Calculated ionisation energy, band gap, surface energy and mean nearest-neighbour distance of films that contain zinc

Listed here are the ionisation energy, band gap, surface energy and mean nearest-neighbour distance of 9 films that contain zinc, as obtained from r2SCAN+rVV10 calculations run in the unnamed plane-wave code.

| crystal | crystal structure | film | ionisation energy (eV) | band gap (eV) | surface energy (J/m²) | mean nearest-neighbour distance (Å) |
|---|---|---|---|---|---|---|
| InGaZnO4(11-20) | R3m | 5.0 Å | 6.0 | 1.537 | 1.5 | 1.9288 |
| HgZnTe2(11-20) | R3m | 4.5 Å | 5.4 | 1.910 | 0.3 | 2.6197 |
| Zn4TeSe2S(100) | I-42m | 14.2 Å | 4.8 | 1.000 | 1.0 | 2.3550 |
| MgZn3O4(11-20) | P3m1 | 8.2 Å | 5.9 | 2.076 | 1.4 | 1.9153 |
| ZnMoN2(11-20) | P6_3/mmc | 4.3 Å | 4.4 | 0.251 | 2.9 | 1.8860 |
| LaZnPO(100) | P4/nmm | 10.0 Å | 4.0 | 1.174 | 1.2 | 2.3437 |
| Zn2AsBr(11-20) | R3m | 4.0 Å | 6.0 | 2.794 | 0.3 | 2.3626 |
| ZnMoO4(001) | P2/c | 4.9 Å | 8.1 | 3.670 | 0.8 | 1.7876 |
| MgZnO2(010) | Pmc2_1 | 5.6 Å | 5.4 | 2.419 | 1.5 | 1.8856 |

There is a tendency for the band gap to be larger when the ionisation energy is higher. The tendency does not hold for InGaZnO4(11-20) and MgZnO2(010). With 6.0 eV against 5.4 eV, InGaZnO4(11-20) has the higher ionisation energy, but with 1.537 eV against 2.419 eV, its band gap is smaller. Of the crystals in the table, ZnMoO4(001) has the highest ionisation energy (8.1 eV) and LaZnPO(100) the lowest (4.0 eV).